### Crystals that contain niobium: calculated elastic constant C13, volume per atom, bulk modulus and longitudinal speed of sound

Calculations with MACE-MPA-0 in MACE 0.3.16 yielded the elastic constant C13, volume per atom, bulk modulus and longitudinal speed of sound of 14 crystals that contain niobium, which are listed below.

```
crystal	structure	C13 (GPa)	volume per atom (Å³)	bulk modulus (GPa)	longitudinal speed of sound (km/s)
NaLiNbSbS6	R3	7	24.57	26	3.7
CaMgNb2P4	P4/mmm	25	18.25	90	6.2
BaNbAsO6	P312	42	15.37	89	5.4
CaNbAsO6	P312	50	13.00	103	6.2
CaNbNO2	P4mm	83	13.87	102	6.2
BaNb2PbO6	P4/mmm	114	14.16	167	5.8
Ti3NbCo8	R3m	142	12.58	195	6.0
Nb4VN5	I4/mmm	165	10.61	269	7.1
TaNbRu3W	P4mm	170	15.75	205	4.7
TiNb4CN4	P3m1	198	10.86	332	8.1
HfNb2CN2	P-3m1	203	11.37	268	6.6
ErNbO2	R-3m	212	12.28	260	6.4
Nb3W2Mo	P3m1	233	16.95	270	5.6
Nb3CN2	P-3m1	287	11.14	321	7.4
```

The longitudinal speed of sound tends to be lower where the volume per atom is larger, although the trend is not strict. One departure from the trend involves CaMgNb2P4 and BaNbAsO6: CaMgNb2P4 has the larger volume per atom of the two (18.25 Å³ versus 15.37 Å³) but the higher longitudinal speed of sound (6.2 km/s versus 5.4 km/s). Among the crystals considered, TiNb4CN4 has the highest longitudinal speed of sound (8.1 km/s) and NaLiNbSbS6 the lowest (3.7 km/s). Separating the 3 crystals that contain carbon from the others gives mean values of the longitudinal speed of sound of 7.4 km/s and 5.8 km/s, respectively. The present calculations give no indication of whether every crystal considered can be synthesised. Some exist only as hypothetical structures.